### Computed elastic constant C11, shear modulus, mean nearest-neighbour distance and transverse speed of sound of selected elemental crystals

The table below lists the elastic constant C11, shear modulus, mean nearest-neighbour distance and transverse speed of sound of 10 elemental crystals. All values were calculated with PBE in VASP.

```json
[
  {"crystal": "Li", "structure": "hcp", "C11 (GPa)": 21.2, "shear modulus (GPa)": 4.54, "mean nearest-neighbour distance (Å)": 3.05, "transverse speed of sound (km/s)": 2.81},
  {"crystal": "Tl", "structure": "bcc", "C11 (GPa)": 29.8, "shear modulus (GPa)": 5.57, "mean nearest-neighbour distance (Å)": 3.44, "transverse speed of sound (km/s)": 0.72},
  {"crystal": "Sr", "structure": "fcc", "C11 (GPa)": 15.2, "shear modulus (GPa)": 6.09, "mean nearest-neighbour distance (Å)": 4.26, "transverse speed of sound (km/s)": 1.52},
  {"crystal": "Te", "structure": "Pm-3m", "C11 (GPa)": 92.4, "shear modulus (GPa)": 11.69, "mean nearest-neighbour distance (Å)": 3.20, "transverse speed of sound (km/s)": 1.35},
  {"crystal": "Pd", "structure": "hcp", "C11 (GPa)": 224.8, "shear modulus (GPa)": 34.84, "mean nearest-neighbour distance (Å)": 2.77, "transverse speed of sound (km/s)": 1.74},
  {"crystal": "Zr", "structure": "P6/mmm", "C11 (GPa)": 164.8, "shear modulus (GPa)": 44.79, "mean nearest-neighbour distance (Å)": 2.99, "transverse speed of sound (km/s)": 2.61},
  {"crystal": "Ti", "structure": "hcp", "C11 (GPa)": 172.1, "shear modulus (GPa)": 45.61, "mean nearest-neighbour distance (Å)": 2.87, "transverse speed of sound (km/s)": 3.13},
  {"crystal": "Cu", "structure": "hcp", "C11 (GPa)": 209.8, "shear modulus (GPa)": 49.55, "mean nearest-neighbour distance (Å)": 2.56, "transverse speed of sound (km/s)": 2.37},
  {"crystal": "Ti", "structure": "P6/mmm", "C11 (GPa)": 195.9, "shear modulus (GPa)": 62.10, "mean nearest-neighbour distance (Å)": 2.70, "transverse speed of sound (km/s)": 3.65},
  {"crystal": "Cr", "structure": "bcc", "C11 (GPa)": 517.9, "shear modulus (GPa)": 128.44, "mean nearest-neighbour distance (Å)": 2.46, "transverse speed of sound (km/s)": 4.12}
]
```

- The transverse speed of sound and the mean nearest-neighbour distance tend to move in opposite directions here: a higher transverse speed of sound usually comes with a smaller mean nearest-neighbour distance.
- The trend does not hold for Li and Pd. The transverse speed of sound is 2.81 km/s for Li and 1.74 km/s for Pd, while the mean nearest-neighbour distance is 3.05 Å and 2.77 Å respectively, so the mean nearest-neighbour distance of Li is larger.
- Of all the crystals listed, Cr has the highest transverse speed of sound, at 4.12 km/s. The lowest value belongs to Tl, at 0.72 km/s.